The distance to the site's neighbours, density of states near the Fermi level and change in volume per atom of point defects in crystals that contain lanthanum

This table holds calculated values, not measured ones: the distance to the site's neighbours, density of states near the Fermi level and change in volume per atom of 6 point defects in crystals that contain lanthanum, obtained with PBEsol in the unnamed code.

```
crystal   crystal structure                      defect  mean distance to neighbours (Å)  DOS within 0.4 eV of the Fermi level (states/eV per atom)  change in volume (%)
LaCuO3                 R-3c                    12.5% Cd                           2.1373                                                      0.261                  2.98
LaIr3Ge2             P6/mmm  Lu-doped, cell of 36 atoms                           3.3578                                                      0.339                 −0.70
LaTiO3                 Pnma                     8.33% F                           2.1485                                                      0.505                  1.60
La2Al3In               Pmm2                    16.7% Zn                           2.6804                                                      0.621                 −0.15
La3GaO                Pm-3m   N-doped, cell of 35 atoms                           2.4582                                                      0.664                  0.49
LaMn2Ge2             I4/mmm  In-doped, cell of 25 atoms                           2.5797                                                      0.723                  2.31
```

As a tendency, the distance to the site's neighbours falls as the change in volume per atom rises in this table. In-doped LaMn2Ge2 and LaTiO3 with 8.33% F go against this: with 2.31 % against 1.60 %, In-doped LaMn2Ge2 has the larger change in volume per atom, while its distance to the site's neighbours (2.5797 Å) is larger than that of LaTiO3 with 8.33% F (2.1485 Å). If I take the 3 crystals that contain oxygen, their changes in volume per atom average 1.69 %. For the rest of the table the average is 0.49 %.